**Tabulated minimum optical phonon frequency, refractive index, lattice parameter a and density for crystals of space group P6_3/mmc that contain oxygen**

Calculated values of the minimum optical phonon frequency, refractive index, lattice parameter a and density are given below for 9 crystals of space group P6_3/mmc that contain oxygen. They were obtained with r2SCAN+D3(BJ)-ATM, using the unnamed code.

| crystal | min. optical phonon at Γ (cm⁻¹) | long-wavelength refractive index | a (Å) | density (g/cm³) |
|---|---|---|---|---|
| ScAuO2 | 45 | 2.581 | 3.23 | 8.3 |
| CuScO2 | 51 | 2.349 | 3.21 | 4.6 |
| AlCuO2 | 76 | 2.296 | 2.84 | 5.2 |
| YCuO2 | 37 | 2.157 | 3.52 | 5.0 |
| LaCuO2 | 29 | 2.141 | 3.84 | 5.4 |
| LaAgO2 | 23 | 2.119 | 3.81 | 6.0 |
| RbScO2 | −110 | 1.910 | 3.26 | 4.1 |
| LiScO2 | −142 | 1.859 | 3.19 | 2.8 |
| LiO | 141 | 1.700 | 3.10 | 2.4 |

Among the crystals listed, ScAuO2 has the highest refractive index, at 2.581, whereas the lowest refractive index, 1.700, belongs to LiO. In general, a higher refractive index is accompanied by a higher density, although the relation is not strict. Comparison of CuScO2 with LaAgO2 shows a departure from this pattern. The refractive index of CuScO2 is higher (2.349 compared with 2.119), whereas its density is lower (4.6 g/cm³ compared with 6.0 g/cm³). Imaginary frequencies are given in the table with a negative sign. Their presence shows that the structure, as given, is not stable.